# Bulk modulus and minimum optical phonon frequency for a set of crystals that contain antimony

Calculated bulk modulus and minimum optical phonon frequency are tabulated for 13 crystals that contain antimony. Calculations were done with r2SCAN+D3(BJ) in VASP. The mean atomic mass is given by the chemical formula alone and was not calculated.

```
crystal             mean atomic mass (u)  bulk modulus (GPa)  min. optical phonon at Γ (cm⁻¹)
BiSbTe3 (R3m)                        143                  31                               43
SnSb7 (R3m)                          121                  38                               45
BiSbSe3 (R3m)                        114                  35                               46
In3Sb2P (Imm2)                       103                  52                               44
AlGaIn2Sb4 (Pmm2)                    102                  51                               42
AlGaIn2Sb4 (P3m1)                    102                  50                               28
Sb4TeSe5 (Cm)                        101                  33                               40
In3SbAsP (Imm2)                       95                  58                               39
BiSbS3 (R3m)                          85                  37                               45
Al3InSb2As2 (Amm2)                    74                  63                               42
Ga3SbAsP (Imm2)                       73                  71                               23
Al3BSb2As2 (Amm2)                     61                  73                               51
Al3GaSb2P2 (P-4m2)                    57                  73                               40
```

The bulk modulus decreases at each step down the group: BiSbS3 37 GPa, BiSbSe3 35 GPa, BiSbTe3 31 GPa. Where the bulk modulus is higher, the mean atomic mass is usually lower. Against this trend, the mean atomic mass of In3Sb2P (103 u) is higher than that of BiSbS3 (85 u), even though the bulk modulus of In3Sb2P (52 GPa) is higher than that of BiSbS3 (37 GPa). A mean bulk modulus of 34 GPa is found for the 3 crystals that contain bismuth, against 56 GPa for the rest.